Unnamed-code calculations at the PBEsol level gave the basal-plane phonon-limited resistivity at 300 K, electron mean free path at 300 K and density of the 7 crystals of space group P-6m2 listed here.

| crystal | basal-plane phonon-limited resistivity at 300 K (μΩ cm) | electron mean free path at 300 K (nm) | density (g/cm³) |
|---|---|---|---|
| Ta3MoN4 | 27 | 6.01 | 13.804 |
| Hf3TiN4 | 31 | 8.13 | 12.151 |
| CuRh3 | 12 | 4.51 | 11.764 |
| Nb3MoN4 | 26 | 6.04 | 8.692 |
| ZrNbN2 | 32 | 6.13 | 7.971 |
| Nb3VN4 | 20 | 10.04 | 7.908 |
| V3MoN4 | 11 | 17.63 | 7.240 |

The electron mean free path at 300 K is longest for V3MoN4 (17.63 nm) and shortest for CuRh3 (4.51 nm). The electron mean free path at 300 K tends to be shorter where the density is higher. One exception: Hf3TiN4 has a higher density than Nb3MoN4 (12.151 g/cm³ against 8.692 g/cm³), while its electron mean free path at 300 K is longer (8.13 nm against 6.04 nm).